## Calculated lattice parameter c, mean nearest-neighbour distance and density for crystals of space group P4/nmm that contain rhodium

PBE calculations in VASP 6.6.1 supplied the lattice parameter c, mean nearest-neighbour distance and density of the 8 crystals of space group P4/nmm that contain rhodium in the following table. The mean atomic mass is not a calculated result. It follows directly from the chemical formula.

```
crystal   c (Å)  mean nearest-neighbour distance (Å)  density (g/cm³)  mean atomic mass (u)
PtRh       7.85                                2.708           16.686                149.00
RhIr       7.69                                2.717           17.155                147.56
LuRh2As2  10.75                                2.571            9.973                106.13
AgRh       8.17                                2.705           11.023                105.39
NdRh2As2  10.07                                2.628            8.970                 99.98
CeRh2As2   9.97                                2.613            8.993                 99.16
LaRh2As2  10.03                                2.649            8.703                 98.91
NiRh       7.10                                2.538           10.674                 80.80
```

On the whole, the density is lower where the lattice parameter c is larger. A departure from this is found for PtRh and NiRh. Although the lattice parameter c of PtRh is larger (7.85 Å versus 7.10 Å), its density is higher (16.686 g/cm³ versus 10.674 g/cm³). Another exception is found for LuRh2As2 and LaRh2As2. The lattice parameter c of LuRh2As2 (10.75 Å) is larger than that of LaRh2As2 (10.03 Å), whereas the density of LuRh2As2, at 9.973 g/cm³, is higher than the 8.703 g/cm³ obtained for LaRh2As2. Dividing the table by whether the crystals contain arsenic gives a mean lattice parameter c of 10.21 Å for the 4 that do and 7.70 Å for those that do not.